## Band gaps of crystals that contain oxygen, a worked exercise

Consider the following 14 crystals that contain oxygen. Their band gaps were calculated using VASP at the r2SCAN level, and the results are given in the table. The mean atomic mass is simply worked out from the formula, and so stands apart from the calculated values.

```
crystal         structure  band gap (eV)  mean atomic mass (u)
SnO             NiAs type           0.00                    67
MnO2             fluorite           0.00                    29
Sn2O               rutile           0.00                    84
NiO               WC type           1.14                    37
MnO2                P-3m1           1.89                    29
LiNbO3   cubic perovskite           2.09                    30
Sr2SeO             P4/mmm           2.39                    68
BaTiO3               Amm2           2.52                    47
TiO2               P2_1/c           2.68                    27
HfO2             P2_12_12           4.35                    70
HfO2               P2_1/c           4.59                    70
HfO2               Pca2_1           5.01                    70
SiO2                 Pmma           6.17                    20
SiO2                Im-3m           6.24                    20
```

Splitting the table, the mean band gap is 4.65 eV for the 3 crystals that contain hafnium and 2.28 eV for the remaining ones. Knowing the mean atomic mass of a crystal in this table tells us little about its band gap.